**Computed density of states near the Fermi level and maximum shift of a host atom for a set of point defects in crystals that contain niobium**

For 15 point defects in crystals that contain niobium, the density of states near the Fermi level and maximum shift of a host atom were calculated with PBE, using the unnamed plane-wave code. The table collects the results.

```
crystal	crystal structure	defect	DOS within 0.4 eV of the Fermi level (states/eV per atom)	max. shift of a host atom (Å)
NbPS	Immm	Li interstitial, cell of 31 atoms	0.51	0.23
Ta2NbN3	P-6	Nb vacancy, cell of 35 atoms	0.20	0.09
Ba2NbFeO6	Amm2	O vacancy (next to 1 Nb), cell of 29 atoms	0.22	0.21
TiNbAl6	Cmmm	Al vacancy (site 2 of 3), cell of 47 atoms	0.42	0.15
Nb2Se3	P2_1/m	Se vacancy (3-fold site), cell of 29 atoms	0.51	0.08
BaNb2PbO6	P4/mmm	Nb interstitial, cell of 31 atoms	0.32	0.83
Hf2TiNb3N6	P3m1	N vacancy (site 3 of 6), cell of 47 atoms	0.38	0.06
Nb2W	P-3m1	W-on-Nb antisite, +1% biaxial strain in the (0001) plane, cell of 27 atoms	0.87	0.03
NbWS4	–	W-on-Nb antisite, sheet, cell of 36 atoms	0.38	0.05
ZrHfNbN3	Imm2	Nb-on-Hf antisite, cell of 30 atoms	0.35	0.13
BaSrNb2O6	P4/mmm	O vacancy (6-fold site), cell of 29 atoms	0.29	0.07
TiNb	Cmmm	Ti-on-Nb antisite, cell of 32 atoms	1.73	0.07
NbAlN2	P-3m1	Nb-on-Al antisite, +2.4% biaxial strain in the (0001) plane, cell of 36 atoms	0.33	0.05
Ti5Nb2N7	C2/m	Ti vacancy (site 1 of 3), cell of 41 atoms	0.41	0.12
Nb4PC2S	P-6m2	S-on-P antisite, +2.4% biaxial strain in the (0001) plane, cell of 32 atoms	0.40	0.03
```

For the maximum shift of a host atom, the mean is 0.37 Å over the 3 crystals that contain oxygen and 0.09 Å over all others. Sorting by density of states near the Fermi level leaves the maximum shift of a host atom without a recognisable pattern.